The effective electron mass and band gap shown below were computed for 9 crystals of space group I-42m that contain oxygen using PBEsol in VASP.

| crystal | electron mass (mₑ) | band gap (eV) |
|---|---|---|
| KHf2BiO6 | 0.45 | 2.3 |
| KLaTi2O6 | 1.03 | 1.9 |
| SrZrAl2O6 | 1.25 | 2.8 |
| HfAl2PbO6 | 1.00 | 2.4 |
| BeCd3O4 | 0.10 | 0.3 |
| SrTiAl2O6 | 1.32 | 1.4 |
| NaLaGe2O6 | 0.35 | 1.4 |
| LaAl2FeO6 | 1.92 | 0.5 |
| ScAl2InO6 | 0.51 | 1.7 |

Among these crystals, SrZrAl2O6 has the largest band gap, at 2.8 eV, while BeCd3O4 has the smallest, at 0.3 eV. For these crystals, the effective electron mass and the band gap appear to vary independently of one another.